Computed elastic constant C44 and bulk modulus of selected crystals that contain tungsten

We calculated the elastic constant C44 and bulk modulus of 15 crystals that contain tungsten with PBEsol, using VASP. The table shows the results.

```
crystal	structure	C44 (GPa)	bulk modulus (GPa)
HfWTe8	P422	11.71	40.2
AgRu2W	Heusler	148.75	278.4
Nb2WCN2	P3m1	247.71	354.2
WO3	ReO3 type	68.80	246.8
WC	WC type	319.99	409.8
TiTaW2	F-43m	80.18	236.2
TiTaW2Mo4	P4/mmm	98.28	263.5
NiW3	Fm-3m	134.96	289.2
TiAlCuW	F-43m	66.44	163.6
WAs2	I4/mcm	76.58	175.1
Ti2TaW3	P3m1	87.03	224.8
TiCr2WC2	P4mm	140.34	291.0
ScInW2O8	P-3m1	12.74	39.1
Ti3W5	R32	67.34	232.9
WSi3C4	P3m1	109.02	229.9
```

As a tendency, the bulk modulus increases with the elastic constant C44, so crystals with a higher elastic constant C44 mostly show a higher bulk modulus. An exception is Ti2TaW3, whose elastic constant C44 of 87.03 GPa is higher than that of WO3 (68.80 GPa), while its bulk modulus, 224.8 GPa, is lower than that of WO3, 246.8 GPa. For the 4 crystals that contain carbon, the mean elastic constant C44 comes to 204.27 GPa. The remaining crystals have a mean of 77.53 GPa. The elastic constant C44 of WC, 319.99 GPa, is the highest value in the table, and that of HfWTe8, 11.71 GPa, is the lowest.